Below are 9 single layers that contain sulfur. We calculated their effective hole mass and mean nearest-neighbour distance with rev-vdW-DF2, using CP2K.

```
crystal     hole mass (mₑ)  mean nearest-neighbour distance (Å)
WMoSe3S               0.55                                2.477
W2MoSe3S3             0.51                                2.455
SnS2                  0.46                                2.617
WSeS                  0.44                                2.458
Ge2SeS                0.35                                2.497
Hf3SeS5               0.25                                2.556
ZrHf3SeS7             0.24                                2.554
ZrHf3Se6S2            0.19                                2.625
ZrHf3Se5S3            0.19                                2.603
```

The mean nearest-neighbour distance spans from 2.455 Å for W2MoSe3S3 to 2.625 Å for ZrHf3Se6S2. Crystals with a larger mean nearest-neighbour distance tend to have a smaller effective hole mass. The trend is not strict. For SnS2 the mean nearest-neighbour distance is 2.617 Å, for ZrHf3SeS7 it is 2.554 Å. So SnS2 has the larger mean nearest-neighbour distance. But the effective hole mass of SnS2 (0.46 mₑ) is larger than that of ZrHf3SeS7 (0.24 mₑ).